## Results for crystals of three elements: degree of spin polarisation near the Fermi level and density of states near the Fermi level

Here we collect 12 crystals of three elements and their degree of spin polarisation near the Fermi level and density of states near the Fermi level. Every value was calculated with PBE, using Quantum ESPRESSO. Before these calculations, all structures were relaxed with PBEsol.

\begin{tabular}{lrr}
\hline
crystal & degree of spin polarisation (\%) & DOS within 0.2 eV of the Fermi level (states/eV per atom) \\
\hline
FeNi6Pt (Pmm2) & 70.9 & 1.2 \\
Co2RhRu (P3m1) & 10.6 & 1.0 \\
Cr4CN3 (Pm-3m) & 55.6 & 0.9 \\
FeCO3 (R-3c) & 100.0 & 0.9 \\
FeCoO2 (P4/mmm) & 87.8 & 0.8 \\
Fe2CoPd (Cmcm) & 58.3 & 0.7 \\
Mn3GaN (Pm-3m) & 30.3 & 0.7 \\
Co2TeO (P3m1) & 28.4 & 0.7 \\
VPt4Si3 (Pm) & 23.9 & 0.6 \\
FeMo2B2 (P4/mbm) & 28.9 & 0.5 \\
MgCuF4 (Cmmm) & 100.0 & 0.5 \\
ScCrH2 (Pmmm) & 12.9 & 0.4 \\
\hline
\end{tabular}

The mean degree of spin polarisation near the Fermi level is 69.2 % for the 5 crystals that contain iron and 37.4 % for all other crystals in the table. There is no clear pattern linking the degree of spin polarisation near the Fermi level to the density of states near the Fermi level in this table.